# Computed values of volume per atom, density and formation energy for crystals that contain vanadium

The table lists the volume per atom, density and formation energy of 10 crystals that contain vanadium, calculated with PET-MAD-S 1.6 in UPET 0.3.1.

| crystal | volume per atom (Å³) | density (g/cm³) | formation energy (eV/atom) |
|---|---|---|---|
| ZrVSi2 (Pmc2_1) | 15.388 | 5.4 | −0.59 |
| ZrVP (Pnma) | 15.353 | 6.2 | −1.23 |
| Ti3VSi2Ge2 (Pmmm) | 14.736 | 5.6 | −0.40 |
| ZrV3Si4 (Pm) | 14.105 | 5.2 | −0.51 |
| TiVSi2 (Immm) | 13.601 | 4.7 | −0.41 |
| VSi2 (P6_422) | 12.365 | 4.8 | −0.46 |
| TiVC2 (Pmmm) | 10.188 | 5.0 | −0.03 |
| TiVC2 (R-3m) | 9.555 | 5.3 | −0.83 |
| VN (NiAs type) | 8.608 | 6.3 | −1.26 |
| VN (P6_3/mmc) | 8.607 | 6.3 | −1.31 |

Crystals with a higher density tend to have a lower formation energy, though not without exception. Ti3VSi2Ge2 and ZrV3Si4 depart from this pattern. The density is higher for Ti3VSi2Ge2 (5.6 g/cm³) than for ZrV3Si4 (5.2 g/cm³), yet the formation energy of Ti3VSi2Ge2, at −0.40 eV/atom, is higher than the −0.51 eV/atom found for ZrV3Si4.

TiVC2 (Pmmm) and TiVSi2 form a second exception: TiVC2 (Pmmm) has the higher density (5.0 g/cm³ against 4.7 g/cm³), yet its formation energy is higher (−0.03 eV/atom against −0.41 eV/atom). The highest formation energy in the table belongs to TiVC2 (Pmmm), the lowest formation energy to VN (P6_3/mmc). Averaged over the 4 crystals that contain titanium, the formation energy is −0.42 eV/atom. Over the remaining crystals it is −0.89 eV/atom.